For 11 crystals with the Heusler structure that contain molybdenum I calculated the elastic constant C44, volume per atom, longitudinal speed of sound and Poisson's ratio with PET-OMat-S, using UPET, and collected the results below.

| crystal | C44 (GPa) | volume per atom (Å³) | longitudinal speed of sound (km/s) | Poisson's ratio |
|---|---|---|---|---|
| TiMn2Mo | 79.5 | 13.1 | 6.6 | 0.3006 |
| Ta2OsMo | 105.4 | 16.4 | 5.1 | 0.2926 |
| NbRuMo2 | 87.7 | 15.9 | 5.7 | 0.3362 |
| Mn2MoSi | 99.1 | 12.1 | 7.1 | 0.3250 |
| Ti2CuMo | 58.7 | 15.1 | 5.6 | 0.3321 |
| NbWMo2 | 87.0 | 16.4 | 5.7 | 0.3162 |
| AlRu2Mo | 99.3 | 14.2 | 5.9 | 0.3613 |
| V2WMo | 35.1 | 14.6 | 5.2 | 0.3954 |
| Ti2AlMo | 58.2 | 16.0 | 6.1 | 0.3571 |
| Ti2RuMo | 42.3 | 15.2 | 5.7 | 0.3613 |
| TaNbMo2 | 40.6 | 16.9 | 5.1 | 0.3787 |

Crystals with a higher Poisson's ratio mostly have a lower elastic constant C44, though not in every case. Compare AlRu2Mo and TiMn2Mo: AlRu2Mo has a Poisson's ratio of 0.3613 and TiMn2Mo one of 0.3006, so AlRu2Mo has the higher Poisson's ratio. Its elastic constant C44 is higher, though: 99.3 GPa for AlRu2Mo, 79.5 GPa for TiMn2Mo. Look at NbRuMo2 and Ti2CuMo: Poisson's ratio of 0.3362 and 0.3321, nearly equal, elastic constant C44 of 87.7 GPa and 58.7 GPa, clearly not.